## Calculated volume per atom and density of states near the Fermi level of crystals of two elements

Listed below are 15 crystals of two elements with their volume per atom and density of states near the Fermi level. All values were computed with r2SCAN using VASP 6.6.1.

```
crystal   structure  volume per atom (Å³)  DOS within 0.2 eV of the Fermi level (states/eV per atom)
Ba3Ca         Fm-3m                 58.85                                                      1.618
Ru2Mo        I4/mmm                 14.32                                                      1.236
TiPt          P2_13                 16.17                                                      1.052
Ta3Ge    Cu3Au type                 17.15                                                      0.842
Ir3Ru7        P-6m2                 13.79                                                      0.840
TaAs       P6_3/mmc                 21.54                                                      0.519
RuO2       P4_2/mnm                 10.43                                                      0.505
AlAg          Fd-3m                 16.92                                                      0.432
GeSn           Amm2                 23.19                                                      0.362
MoO2       P4_2/mnm                 10.94                                                      0.323
InAg         P4/mmm                 20.44                                                      0.319
LiZn          Fd-3m                 14.20                                                      0.293
TlHg3    Cu3Au type                 27.53                                                      0.285
Cu2Ag         P-3m1                 13.62                                                      0.279
ZnSe      NiAs type                 18.99                                                      0.079
```

At the two ends of the range in density of states near the Fermi level stand Ba3Ca, with 1.618 states/eV per atom, and ZnSe, with 0.079 states/eV per atom. Knowing the volume per atom of a crystal in this table says little about its density of states near the Fermi level. Ru2Mo and LiZn have nearly the same volume per atom, 14.32 Å³ and 14.20 Å³, but clearly different densities of states near the Fermi level, 1.236 states/eV per atom and 0.293 states/eV per atom.